We have now calculated the maximum gap near the Fermi level and substitution energy for 9 point defects in crystals that contain phosphorus, using PBEsol in VASP, and the results are collected in the table.

```json
[
  {"crystal": "SrZn2P2", "crystal structure": "P-3m1", "defect": "Si-doped, cell of 30 atoms", "max. gap near the Fermi level (eV)": 0.5, "substitution energy (eV)": 1.832},
  {"crystal": "AlGa3P4", "crystal structure": "P-4m2", "defect": "Si-doped, cell of 32 atoms", "max. gap near the Fermi level (eV)": 1.1, "substitution energy (eV)": 1.737},
  {"crystal": "BaZrP2O8", "crystal structure": "P-3m1", "defect": "Si-doped, cell of 36 atoms", "max. gap near the Fermi level (eV)": 3.9, "substitution energy (eV)": 1.564},
  {"crystal": "Al2AsP", "crystal structure": "Cm", "defect": "Zn-doped, −3.6% biaxial strain in the (11-20) plane, cell of 36 atoms", "max. gap near the Fermi level (eV)": 0.6, "substitution energy (eV)": 1.263},
  {"crystal": "AlGa2P3", "crystal structure": "P3m1", "defect": "Si-doped, cell of 24 atoms", "max. gap near the Fermi level (eV)": 1.2, "substitution energy (eV)": 1.214},
  {"crystal": "Al5Ga3P8", "crystal structure": "P3m1", "defect": "S-doped, cell of 32 atoms", "max. gap near the Fermi level (eV)": 1.2, "substitution energy (eV)": 0.205},
  {"crystal": "Ga4In2AsP5", "crystal structure": "Cm", "defect": "Hf-doped, cell of 24 atoms", "max. gap near the Fermi level (eV)": 0.7, "substitution energy (eV)": 0.149},
  {"crystal": "NaLiAsPN4", "crystal structure": "I-4", "defect": "O-doped, cell of 32 atoms", "max. gap near the Fermi level (eV)": 2.1, "substitution energy (eV)": -1.730},
  {"crystal": "GaAlP2", "crystal structure": "P3m1", "defect": "O-doped, cell of 36 atoms", "max. gap near the Fermi level (eV)": 0.5, "substitution energy (eV)": -1.827}
]
```

Across these crystals, the maximum gap near the Fermi level does not follow the substitution energy in any obvious direction. Defects are taken as neutral throughout, and atoms are exchanged with the pure elements when computing their energies.